## Numerical experiment: minimum direct gap and formation energy of crystals of two elements

In this experiment 9 crystals of two elements were calculated with r2SCAN in VASP 6.6.1, and their minimum direct gap and formation energy are set out below. Only the mean atomic mass is not a computed value. It is given by the formula of each crystal.

```
crystal  structure  mean atomic mass (u)  minimum direct gap (eV)  formation energy (eV/atom)
BiP       wurtzite                   120                      1.2                        0.25
HgP4        P2_1/c                    65                      0.9                        0.02
Si5Ge         P2/m                    36                      0.9                        0.01
CdSe     NiAs type                    96                      0.5                       -0.61
In2O3         Pnma                    56                      0.9                       -1.65
SrCl2     fluorite                    53                      6.0                       -2.84
SiO2      I4_1/amd                    20                      8.0                       -2.85
SiO2        I4/mmm                    20                      6.1                       -3.04
Sc2O3          R3m                    28                      4.1                       -3.74
```

On the whole, the mean atomic mass is lower where the minimum direct gap is larger. BiP and HgP4 do not fit the pattern. With 1.2 eV, BiP has a larger minimum direct gap than HgP4 with 0.9 eV, yet the mean atomic mass of BiP (120 u) is higher than that of HgP4 (65 u). The largest minimum direct gap belongs to SiO2 (I4_1/amd) (8.0 eV) and the smallest to CdSe (0.5 eV).